Films with (001) faces: work function and density of states near the Fermi level

The table lists the work function and density of states near the Fermi level of 7 films with (001) faces. All values were calculated with PBE in GPAW.

| crystal | crystal structure | film | work function (eV) | DOS within 0.2 eV of the Fermi level (states/eV per atom) |
|---|---|---|---|---|
| Co2Cu(001) | P2/m | 18.5 Å | 4.9 | 1.067 |
| RhSe2(001) | Pa-3 | 6.1 Å | 4.8 | 1.028 |
| AlNi3CuSn(001) | – | 13 Å, Al at the surface | 4.4 | 0.545 |
| NbWMoSi6(001) | – | 10 Å, Nb at the surface | 4.7 | 0.491 |
| Zr2TiC3(001) | Immm | 19.5 Å | 3.1 | 0.260 |
| LuScSb2(001) | – | 12 Å, Lu at the surface | 4.2 | 0.191 |
| ZrC(001) | rock salt | 7.1 Å | 3.8 | 0.184 |

The density of states near the Fermi level and the work function tend to rise together. A higher density of states near the Fermi level usually comes with a larger work function. Not every pair fits. For AlNi3CuSn(001) the density of states near the Fermi level is 0.545 states/eV per atom and the work function is 4.4 eV. For NbWMoSi6(001) they are 0.491 states/eV per atom and 4.7 eV. The work function of AlNi3CuSn(001) is smaller, although its density of states near the Fermi level is higher. The work function ranges from 3.1 eV for Zr2TiC3(001) to 4.9 eV for Co2Cu(001).